**Volume per atom and formation energy of selected crystals of space group Pmma**

The table below lists volume per atom and formation energy for 7 crystals of space group Pmma, calculated with PBEsol in VASP.

| crystal | volume per atom (Å³) | formation energy (eV/atom) |
|---|---|---|
| ZrTiO4 | 12.77 | -3.3169 |
| YHfNO2 | 13.34 | -2.6676 |
| TiNbSi4 | 14.30 | -0.5878 |
| HfTiSiGe | 16.23 | -0.5318 |
| Ni3AuSn4 | 18.10 | -0.2726 |
| InAg3O2 | 17.57 | -0.1745 |
| AgAuSn2 | 22.48 | -0.1119 |

In most cases, the crystal with the larger volume per atom also has the higher formation energy. Ni3AuSn4 goes against this: its volume per atom is larger than that of InAg3O2 (18.10 Å³ against 17.57 Å³), yet its formation energy is lower (-0.2726 eV/atom against -0.1745 eV/atom). Of all entries, AgAuSn2 has the largest volume per atom, at 22.48 Å³. ZrTiO4 has the smallest, at 12.77 Å³.